# Calculated band gaps for crystals of four elements

This table covers 14 crystals of four elements. It shows band gaps. These were computed with PBEsol0, using VASP. The structures used here come from an earlier relaxation with r2SCAN. Mean atomic mass comes from the formula alone. No calculation is needed.

| crystal | band gap (eV) | mean atomic mass (u) |
|---|---|---|
| La2ScAlO6 (C2/m) | 6.1 | 44.6 |
| Sc6TaNbO14 (C2) | 5.3 | 34.9 |
| La2AlBiO6 (C2/m) | 4.1 | 61.0 |
| Cs2V2I3Br3 (P-6m2) | 4.0 | 98.8 |
| La2YScO6 (P-3m1) | 3.7 | 50.8 |
| AlGaAg2O4 (P-3m1) | 3.1 | 47.1 |
| Cd4Pb2Se3S3 (P3m1) | 2.6 | 99.8 |
| YSc6GaN8 (P-1) | 2.0 | 33.8 |
| Cu2HgGeS4 (I-42m) | 1.8 | 66.1 |
| Al2GaIn3Sb6 (P31m) | 1.4 | 99.9 |
| AlIn2SbAs2 (Cm) | 1.3 | 88.0 |
| AlGa2SbAs2 (P3m1) | 1.0 | 73.0 |
| CdHgTeSe (R3m) | 0.6 | 129.9 |
| MgAu2GeSe4 (I-42m) | 0.6 | 100.8 |

As a rule, a higher mean atomic mass comes with a smaller band gap. The rule is not strict. La2AlBiO6 and YSc6GaN8 are one exception. The mean atomic mass of La2AlBiO6 is higher (61.0 u against 33.8 u). But its band gap is larger (4.1 eV against 2.0 eV). The mean atomic mass of Cs2V2I3Br3 is 98.8 u. For Al2GaIn3Sb6, it is 99.9 u, nearly the same. But the band gap values are 4.0 eV and 1.4 eV.